# Crystals of space group P4/nmm that contain tellurium: lattice parameter a and net spin moment per atom

VASP was used with PBEsol to calculate lattice parameter a and net spin moment per atom. The calculations cover 7 crystals of space group P4/nmm that contain tellurium. The table below gives the results.

| crystal | a (Å) | net moment per atom (μB) |
|---|---|---|
| PrSbTe | 4.31 | 0.6 |
| SmPTe | 3.95 | 1.8 |
| PrTaTe | 4.19 | 0.8 |
| SmBiTe | 4.43 | 1.8 |
| SmSbTe | 4.32 | 1.8 |
| VCuTeO | 3.59 | 0.5 |
| TbTe2 | 4.36 | 1.9 |

The lattice parameter a is largest for SmBiTe (4.43 Å) and smallest for VCuTeO (3.59 Å). Crystals with a larger lattice parameter a mostly have a larger net spin moment per atom as well.

The tendency does not hold for every pair. For PrSbTe, the lattice parameter a is larger than for SmPTe (4.31 Å and 3.95 Å), but the net spin moment per atom is smaller (0.6 μB and 1.8 μB). For PrSbTe the lattice parameter a is 4.31 Å, and for SmSbTe it is 4.32 Å. These are close. The net spin moment per atom is 0.6 μB and 1.8 μB, which is a clear difference.